For 9 crystals of space group I-4m2, this entry gives mean nearest-neighbour distance and band gap as obtained from LAK calculations in VASP 6.6.1. The column of mean atomic masses is taken from the formulas and not from the calculations.

| crystal | mean atomic mass (u) | mean nearest-neighbour distance (Å) | band gap (eV) |
|---|---|---|---|
| YAgSO | 61 | 2.51 | 0.7 |
| Ga2InB2N5 | 35 | 1.81 | 2.2 |
| MgScS2I | 52 | 2.57 | 2.5 |
| In5Sb3As2 | 109 | 2.79 | 0.0 |
| In2BP3 | 56 | 2.34 | 0.9 |
| Y2AsPO8 | 34 | 1.74 | 5.2 |
| Hg5SeS4 | 121 | 2.63 | 0.0 |
| CdHg4Te5 | 155 | 2.91 | 0.0 |
| Hf2TiSiO8 | 47 | 1.79 | 4.2 |

- In most cases, a crystal whose mean atomic mass is higher also has a larger mean nearest-neighbour distance.
- Compared with MgScS2I, YAgSO has a higher mean atomic mass, 61 u against 52 u. Even so, its mean nearest-neighbour distance of 2.51 Å is smaller than that of MgScS2I, 2.57 Å.
- Between Y2AsPO8, at 1.74 Å, and CdHg4Te5, at 2.91 Å, lie all other mean nearest-neighbour distances of the table.